The following table gives the substitution energy and distance to the site's neighbours of 9 point defects in crystals that contain germanium. The values are results of PET-OMat-S+D3(BJ) calculations carried out in UPET.

| crystal | crystal structure | defect | substitution energy (eV) | mean distance to neighbours (Å) |
|---|---|---|---|---|
| Si2GeO6 | C2 | B-doped, cell of 36 atoms | 3.5 | 1.4831 |
| Si3Ge3N8 | Imm2 | B-doped, cell of 28 atoms | 3.4 | 1.9898 |
| GeO2 | P4_12_12 | In-doped, cell of 24 atoms | 3.2 | 2.0510 |
| SiGe5N8 | Pm | S-doped, cell of 28 atoms | 1.9 | 2.2315 |
| Co4Si3Ge | R3 | Sn-doped, cell of 32 atoms | 1.3 | 2.6266 |
| Y2Ge2O7 | Fd-3m | Ga-doped, cell of 44 atoms | 1.0 | 1.9941 |
| GeSn2Se5S | – | Bi-doped, sheet, cell of 27 atoms | 0.9 | 2.8317 |
| Mg2Ge | antifluorite | In-doped, cell of 24 atoms | 0.9 | 2.7982 |
| Sr2GeS4 | P2_1/m | Ca-doped, cell of 28 atoms | 0.5 | 2.9555 |

No crystal in the table exceeds Ca-doped Sr2GeS4 in distance to the site's neighbours (2.9555 Å), and none falls below B-doped Si2GeO6 (1.4831 Å). On the whole, the substitution energy is lower where the distance to the site's neighbours is larger.

The tendency fails for S-doped SiGe5N8 relative to Ga-doped Y2Ge2O7: the distance to the site's neighbours is larger for S-doped SiGe5N8 (2.2315 Å, as against 1.9941 Å), whereas the substitution energy is higher (1.9 eV, as against 1.0 eV). For the 3 crystals that contain oxygen, the mean distance to the site's neighbours comes to 1.8427 Å. The remaining crystals average 2.5722 Å. With nearly equal distance to the site's neighbours, 1.9898 Å for B-doped Si3Ge3N8 and 1.9941 Å for Ga-doped Y2Ge2O7, the two crystals differ clearly in substitution energy: 3.4 eV against 1.0 eV.

All defects are taken as neutral, with energies given for exchange of atoms with the pure elements.